**A table of point defects in crystals that contain germanium and their distance to the site's neighbours, substitution energy and change in volume per atom**

UPET 0.3.1 was used to compute the distance to the site's neighbours, substitution energy and change in volume per atom of 13 point defects in crystals that contain germanium with PET-OMAD-S. The table collects the results.

| crystal | crystal structure | defect | mean distance to neighbours (Å) | substitution energy (eV) | change in volume (%) |
|---|---|---|---|---|---|
| SiGe2Sn | R3m | Ga-doped, cell of 32 atoms | 2.463 | -0.2 | -1.643 |
| CdGeP2 | I-42d | Mg-doped, cell of 32 atoms | 2.520 | -0.8 | -0.139 |
| SiGe | Cm | Bi-doped, −1% biaxial strain in the (10-10) plane, cell of 54 atoms | 2.635 | 1.4 | 0.808 |
| CaBe2Ge2 | P4/nmm | In-doped, cell of 30 atoms | 2.518 | 1.2 | 1.825 |
| WMo3Si4Ge4 | P4mm | As-doped, cell of 24 atoms | 2.677 | 0.8 | 0.838 |
| Si5Ge | P3m1 | Al-doped, cell of 36 atoms | 2.417 | 0.8 | 0.627 |
| Si5Ge3 | Pmm2 | P-doped, +1.5% biaxial strain in the (001) plane, cell of 32 atoms | 2.354 | 0.1 | -0.606 |
| Si3Ge2 | Cm | Sb-doped, cell of 30 atoms | 2.593 | 0.8 | 2.134 |
| Ge4Sn | R3m | P-doped, cell of 30 atoms | 2.410 | 0.1 | -1.956 |
| RuGe | P2_13 | As-doped, cell of 32 atoms | 2.794 | 0.2 | 0.385 |
| Si3Ge3N8 | R-3m | In-doped, cell of 28 atoms | 2.117 | 6.2 | 4.845 |
| Si4Ge2SnC3 | R3m | Al-doped, cell of 30 atoms | 1.954 | 0.2 | -0.097 |
| SiGe7 | R3m | As-doped, cell of 32 atoms | 2.504 | 0.4 | 0.472 |

At the top for change in volume per atom stands In-doped Si3Ge3N8, with 4.845 %. At the bottom stands P-doped Ge4Sn, with -1.956 %. As a rule, the substitution energy goes up with the change in volume per atom. It is a tendency, not a law. Sb-doped Si3Ge2 and Bi-doped SiGe go against the trend. The change in volume per atom is 2.134 % for Sb-doped Si3Ge2 and 0.808 % for Bi-doped SiGe. But the substitution energy is 0.8 eV for Sb-doped Si3Ge2 and 1.4 eV for Bi-doped SiGe, so it is lower for Sb-doped Si3Ge2. 3 crystals in the table contain tin. Their mean change in volume per atom is -1.232 %. For the rest, it is 1.119 %. These are neutral defects. The energies count atoms as coming from, or going to, the pure elements.